**A table of electron affinity and band gap for films with (110) faces**

For 11 films with (110) faces we calculated the electron affinity and band gap with LDA, using VASP 6.6.1, and the results are collected in the table below. All structures were relaxed with HSE06 before these calculations.

| crystal | crystal structure | film | electron affinity (eV) | band gap (eV) |
|---|---|---|---|---|
| CuBSe2(110) | I-42d | 7.4 Å | 4.11 | 1.21 |
| Mg3BN3(110) | P4/mmm | 4.4 Å | 3.51 | 0.99 |
| MgF2(110) | rutile | 16.4 Å | 3.39 | 5.82 |
| CdZnS2(110) | I-42d | 7.9 Å | 4.40 | 1.83 |
| Ba2Sn3O8(110) | C2/m | 5.7 Å | 3.13 | 2.02 |
| MgZnSe2(110) | I-42d | 8.2 Å | 4.00 | 2.19 |
| ZnMoO4(110) | P2/c | 7.2 Å | 5.57 | 2.67 |
| HfO2(110) | P2_1/c | 3.6 Å | 3.03 | 3.88 |
| Sr2MgSb2(110) | Cmc2_1 | 9.2 Å | 2.61 | 0.73 |
| ZrO2(110) | P2_1/c | 10.9 Å | 2.52 | 3.72 |
| Ca2Ge3O8(110) | C2/m | 5.1 Å | 4.08 | 3.15 |

The electron affinity is largest for ZnMoO4(110) (5.57 eV) and smallest for ZrO2(110) (2.52 eV). We see no clear connection between the band gap and the electron affinity among these crystals.